## Calculated effective electron mass and effective hole mass of single layers

The table lists the effective electron mass and effective hole mass of 9 single layers, calculated with WC in FLEUR. The crystal structures had been relaxed beforehand with r2SCAN.

\begin{tabular}{lrr}
\hline
crystal & electron mass (mₑ) & hole mass (mₑ) \\
\hline
ZrHfS4 & 0.533 & 0.249 \\
MgI2 & 0.393 & 0.612 \\
Hf2SeS3 & 0.391 & 0.213 \\
ZnI2 & 0.381 & 0.455 \\
AlSe & 0.331 & 0.741 \\
CdSnSe2 & 0.319 & 0.666 \\
WSe2 & 0.317 & 0.420 \\
Pb2SeS & 0.142 & 0.156 \\
Sb2Te2Se & 0.097 & 0.503 \\
\hline
\end{tabular}

No evident pattern links the effective electron mass to the effective hole mass among these crystals. The effective electron mass ranges from 0.097 mₑ for Sb2Te2Se to 0.533 mₑ for ZrHfS4. Among the crystals, 6 contain selenium. Their mean effective electron mass is 0.266 mₑ, that of the others 0.436 mₑ.